**Crystals of space group Pnma: minimum direct gap and formation energy**

We ran PBE calculations in Quantum ESPRESSO for 10 crystals of space group Pnma. The table shows the resulting minimum direct gap and formation energy.

```
crystal  minimum direct gap (eV)  formation energy (eV/atom)
LaLuO3                      4.53                     −3.5453
Al2SiO5                     5.10                     −2.9098
ScGaO3                      4.03                     −2.6113
BaCl2                       5.12                     −2.6051
Ga2SiO5                     3.26                     −2.1621
In2SiO5                     2.18                     −1.9908
CsI3                        1.93                     −1.0017
CaH2                        3.72                     −0.5633
Sr2Ge                       0.39                     −0.5367
PbSnS3                      1.11                     −0.4421
```

Of all crystals in the table, BaCl2 has the largest minimum direct gap (5.12 eV). Sr2Ge has the smallest minimum direct gap (0.39 eV). As a rule, a higher formation energy comes with a smaller minimum direct gap. There may be exceptions. Compare BaCl2 (formation energy −2.6051 eV/atom, minimum direct gap 5.12 eV) with LaLuO3 (formation energy −3.5453 eV/atom, minimum direct gap 4.53 eV). BaCl2 has the higher formation energy, yet the larger minimum direct gap. Going down a group gives this series: Al2SiO5 5.10 eV, Ga2SiO5 3.26 eV, In2SiO5 2.18 eV. The minimum direct gap drops with every step.